## Ionisation energy and minimum direct gap in a set of films with (0001) faces

Using GPAW at the PBEsol level, I obtained the ionisation energy and minimum direct gap for 16 films with (0001) faces, as tabulated below.

```
crystal	crystal structure	film	ionisation energy (eV)	minimum direct gap (eV)
SiO2(0001)	–	7 Å, O at the surface	8.54	3.684
Si2SO3(0001)	–	7 Å, S at the surface	7.15	2.868
TiZnO3(0001)	R-3	13.8 Å	6.46	3.144
Lu2O3(0001)	P-3m1	5.7 Å	6.44	3.540
C5S2O8(0001)	–	8 Å, S at the surface	6.09	2.509
In2S3(0001)	R-3c	5.9 Å	5.92	1.339
Si4Cl(0001)	–	13 Å, H-capped, Cl at the surface	5.46	1.123
Te(0001)	P3_121	5.9 Å	5.39	0.980
Sn3N4(0001)	P6_3/m	6.9 Å	5.28	0.224
AlInTe3(0001)	R-3	6.5 Å	5.09	0.598
Ge(0001)	P6_3/mmc	13.1 Å, H-capped	4.32	0.196
SrCd2As2(0001)	P-3m1	14.7 Å	4.22	0.224
CaMg2Bi2(0001)	P-3m1	7.6 Å	3.93	0.738
C(0001)	P6_3/mmc	12.5 Å, H-capped	3.16	2.393
Na3P(0001)	P6_3/mmc	17.5 Å	2.67	0.480
K3Sb(0001)	P6_3/mmc	10.7 Å	2.39	0.602
```

As a rule, though not without exceptions, the crystals with a larger minimum direct gap are also those whose ionisation energy is higher. An exception: C(0001) has a larger minimum direct gap than Sn3N4(0001) (2.393 eV against 0.224 eV), yet its ionisation energy of 3.16 eV is lower than the 5.28 eV of Sn3N4(0001).

I find another exception in K3Sb(0001) and Ge(0001). With 0.602 eV against 0.196 eV, K3Sb(0001) has the larger minimum direct gap, but its ionisation energy is lower than that of Ge(0001), at 2.39 eV compared with 4.32 eV. I find a mean minimum direct gap of 3.149 eV for the 5 crystals that contain oxygen, and of 0.809 eV for all others. A nearly identical minimum direct gap (0.598 eV for AlInTe3(0001), 0.602 eV for K3Sb(0001)) does not imply a similar ionisation energy: the values are 5.09 eV and 2.39 eV.